## Table of mean nearest-neighbour distance and density for crystals that contain rhenium

The table lists the mean nearest-neighbour distance and density of 14 crystals that contain rhenium. All values were calculated with LDA in VASP 6.6.1.

```
crystal    structure  mean nearest-neighbour distance (Å)  density (g/cm³)
NbRe5           Cmmm                               2.6692             19.0
CsRe2P2       I4/mmm                               2.6349              8.8
V2AlRe       Heusler                               2.5878              9.8
ReWTe2S2       P-6m2                               2.5527              9.6
ReWSe4         P-6m2                               2.5132              9.9
TiFeRhRe        P4mm                               2.4902             12.4
ReMoSe2S2      P-6m2                               2.4400              7.6
Re3B            Cmcm                               2.2168             19.5
AlRe2B2         Cmmm                               2.1094             13.4
Re3MoO12       Im-3m                               1.8718              6.6
ReWMoO9         P3m1                               1.8713              6.3
ReMo2O9        P-3m1                               1.8697              5.4
Re2MoO9       P4/mmm                               1.8685              6.4
ReWMo2O12       Imm2                               1.8205              5.8
```

Sort the crystals by density. The mean nearest-neighbour distance then mostly grows as well. So a higher density tends to mean a larger mean nearest-neighbour distance. Re3B has a higher density than CsRe2P2 (19.5 g/cm³ against 8.8 g/cm³). Yet its mean nearest-neighbour distance is smaller: 2.2168 Å against 2.6349 Å. The mean nearest-neighbour distance ranges from 1.8205 Å for ReWMo2O12 to 2.6692 Å for NbRe5.